Notes on formation energy, density and mean nearest-neighbour distance in crystals of space group P-6m2 that contain chlorine

The table lists formation energy, density and mean nearest-neighbour distance for 6 crystals of space group P-6m2 that contain chlorine, all calculated with r2SCAN in the unnamed plane-wave code.

\begin{tabular}{lrrr}
\hline
crystal & formation energy (eV/atom) & density (g/cm³) & mean nearest-neighbour distance (Å) \\
\hline
Mg2BrCl3 & -1.8631 & 2.43 & 2.45 \\
CsRbNi2Cl6 & -1.5989 & 3.51 & 2.64 \\
Cd2BrCl3 & -1.1324 & 3.70 & 2.57 \\
ScCu2N2Cl & -0.4069 & 5.07 & 2.10 \\
Ti2Pb2P3Cl3 & -0.7364 & 5.58 & 2.63 \\
ScZn2Te3Cl & -0.7073 & 5.82 & 2.77 \\
\hline
\end{tabular}

ScCu2N2Cl has the highest formation energy, at -0.4069 eV/atom. Mg2BrCl3 has the lowest, at -1.8631 eV/atom. In crystals whose density is higher, the formation energy is mostly higher. The trend fails for Ti2Pb2P3Cl3 and ScCu2N2Cl. Although the density of Ti2Pb2P3Cl3 is higher (5.58 g/cm³, against 5.07 g/cm³), its formation energy is lower, at -0.7364 eV/atom against -0.4069 eV/atom.